Calculated defect formation energy and outward shift of the neighbours of point defects in crystals that contain germanium

Calculated values of defect formation energy and outward shift of the neighbours for 13 point defects in crystals that contain germanium follow. Method: r2SCAN. Program: unnamed code.

```
crystal       crystal structure                                             defect  defect formation energy (eV)  mean outward shift of neighbours (Å)
Ge4Te3S                      Cm                 Ge-on-S antisite, cell of 32 atoms                         1.552                                 -0.09
SiGe2Pb                    P3m1        Pb vacancy (next to 4 Ge), cell of 31 atoms                         1.147                                 -0.61
CuGeAsSe                    R3m                Cu-on-As antisite, cell of 28 atoms                         1.091                                 -0.03
Si5GeC4                    Imm2         Si vacancy (next to 2 C), cell of 29 atoms                         0.781                                  0.20
Pt2SiGe                      Pm  Ge-on-Si antisite (site 4 of 4), cell of 32 atoms                         0.449                                  0.05
ZrSi2Ge2SnN8                 Pm  Zr-on-Si antisite (site 2 of 2), cell of 28 atoms                         0.290                                  0.23
Si3Ge6Sn                    R3m  Sn-on-Ge antisite (site 6 of 6), cell of 30 atoms                         0.251                                  0.13
Si5GeSnPb                    Cm  Sn-on-Si antisite (site 3 of 3), cell of 32 atoms                         0.053                                  0.18
Si9Ge                        Cm  Ge-on-Si antisite (site 2 of 9), cell of 30 atoms                         0.029                                  0.03
Si8Ge5Sn                    R3m  Ge-on-Si antisite (site 1 of 8), cell of 42 atoms                        -0.037                                  0.04
Ti2SiGe                    P2/m                Si-on-Ge antisite, cell of 24 atoms                        -0.096                                 -0.03
SiGeSn2O8                  Cmm2  Si-on-Sn antisite (site 2 of 2), cell of 24 atoms                        -1.799                                 -0.17
Si3Ge3N8                     Cc  Si-on-Ge antisite (site 1 of 3), cell of 28 atoms                        -2.440                                 -0.08
```

Knowing the defect formation energy says little here about the outward shift of the neighbours. Of these crystals, the Zr-on-Si antisite in ZrSi2Ge2SnN8 has the largest outward shift of the neighbours, at 0.23 Å, and the Pb vacancy in SiGe2Pb the smallest outward shift of the neighbours, at -0.61 Å.

The defects are neutral, and their energies refer to atoms exchanged with the pure elements.